The table below collects the band gap, mean nearest-neighbour distance and density of 15 crystals of space group C2/m that contain chlorine, all of them calculated with rev-vdW-DF2 in VASP.

| crystal | band gap (eV) | mean nearest-neighbour distance (Å) | density (g/cm³) |
|---|---|---|---|
| FeNiCl4 | 0.000 | 2.4066 | 3.54 |
| SiSeCl2 | 0.000 | 2.2228 | 3.19 |
| FeCuCl4 | 0.000 | 2.3959 | 3.48 |
| CoCl2 | 0.000 | 2.4054 | 3.59 |
| MnFeCl4 | 0.000 | 2.4786 | 3.24 |
| Ni2BrCl3 | 0.513 | 2.4083 | 4.09 |
| MnH4S2Cl2 | 1.303 | 1.7144 | 2.18 |
| CrCl3 | 1.534 | 2.3412 | 2.99 |
| MnCl2 | 1.690 | 2.5220 | 3.15 |
| MnCdCl4 | 1.781 | 2.5586 | 3.61 |
| GaInBr2Cl2 | 1.802 | 2.5918 | 4.27 |
| Zn3Bi2S2Cl8 | 2.629 | 2.5589 | 4.44 |
| Cd3Bi2S2Cl8 | 2.647 | 2.6224 | 4.65 |
| PbHClO | 2.846 | 1.7636 | 6.14 |
| Hg3Bi2S2Cl8 | 2.849 | 2.6111 | 5.64 |

The density and the band gap tend to go together: where the density is higher, the band gap is mostly larger as well. Compare FeNiCl4 and CrCl3. Although the density of FeNiCl4 is higher (3.54 g/cm³ against 2.99 g/cm³), its band gap (0.000 eV) is smaller than the 1.534 eV of CrCl3. Grouping the crystals shows a mean band gap of 2.708 eV for the 3 that contain bismuth, set against 0.956 eV for all the others. It should be kept in mind that such calculations say nothing about whether every one of these crystals can be made. Some exist only on paper.